Electron affinity and minimum direct gap for a set of films that contain selenium

Listed below are 13 films that contain selenium with their electron affinity and minimum direct gap. These are calculated values, obtained with r2SCAN+D3(BJ) in VASP. The calculations used crystal structures that had previously been relaxed with PBEsol.

| crystal | crystal structure | film | electron affinity (eV) | minimum direct gap (eV) |
|---|---|---|---|---|
| ZnHgSe2(10-10) | P6_3mc | 3.6 Å | 4.2 | 1.304 |
| Na2Li2TeSe(11-20) | R3m | 11.8 Å | 2.0 | 2.841 |
| Zn5TeSe2S2(100) | Imm2 | 4.0 Å | 3.1 | 2.302 |
| MgSe(10-10) | wurtzite | 7.3 Å | 3.2 | 3.376 |
| Cd2HgSeS2(11-20) | P3m1 | 8.4 Å | 4.4 | 1.577 |
| GaCuSe2(110) | I-42d | 4.0 Å | 3.6 | 2.175 |
| Hg2TeSe(110) | Pmc2_1 | 7.7 Å | 4.4 | 0.873 |
| Sb4Te3Se3(010) | C2/m | 8.3 Å | 4.1 | 0.922 |
| BaSeS3(001) | P2_1/m | 20.4 Å | 3.9 | 1.289 |
| CdSe(11-20) | wurtzite | 10.8 Å | 4.2 | 1.872 |
| ZnHg4Se5(11-20) | R3m | 8.5 Å | 4.6 | 1.013 |
| HgSe(110) | zinc blende | 8.8 Å | 4.7 | 0.794 |
| Mg2Si2SeO5(100) | – | 12 Å, Se at the surface | 2.9 | 1.238 |

The largest minimum direct gap belongs to MgSe(10-10) (3.376 eV), and the smallest minimum direct gap to HgSe(110) (0.794 eV). There is a general tendency for the minimum direct gap to be smaller where the electron affinity is larger. An exception can be seen in CdSe(11-20), whose electron affinity (4.2 eV) is larger than that of Mg2Si2SeO5(100) (2.9 eV), while its minimum direct gap (1.872 eV) is larger than that of Mg2Si2SeO5(100) (1.238 eV). The mean minimum direct gap is 1.112 eV for the 5 crystals that contain mercury, against 2.002 eV for the rest.